**Crystals of two elements: mean nearest-neighbour distance and density**

With PET-OMat-S in UPET 0.3.1, the mean nearest-neighbour distance and density were calculated for 10 crystals of two elements. The table collects the results. Mean atomic masses are derived from the formulas and do not come from the calculations.

```
crystal   structure  mean nearest-neighbour distance (Å)  density (g/cm³)  mean atomic mass (u)
Al7Cu          C2/m                               2.7716              3.3                    32
Ge4Sn          C2/m                               2.5293              5.2                    82
Si3Sn          Cmcm                               2.4476              3.6                    51
Li2F      CdI2 type                               2.0288              1.5                    11
Cd3Pd    Cu3Au type                               3.0124              9.5                   111
Pt2Si         P-62m                               2.4291             15.6                   139
Al2O3        Pna2_1                               1.8134              3.7                    20
SnBi      NiAs type                               3.2282              8.1                   164
Si7Ge          R-3m                               2.3749              2.7                    34
CuSe       P6_3/mmc                               2.3844              5.8                    71
```

A higher mean atomic mass usually goes with a larger mean nearest-neighbour distance in this table, with some exceptions. For Pt2Si and Al7Cu the tendency is reversed: mean atomic mass 139 u against 32 u, mean nearest-neighbour distance 2.4291 Å against 2.7716 Å, so Pt2Si has the higher mean atomic mass but the smaller mean nearest-neighbour distance. At the top end of the mean nearest-neighbour distance range stands SnBi with 3.2282 Å. The bottom end is Al2O3 with 1.8134 Å.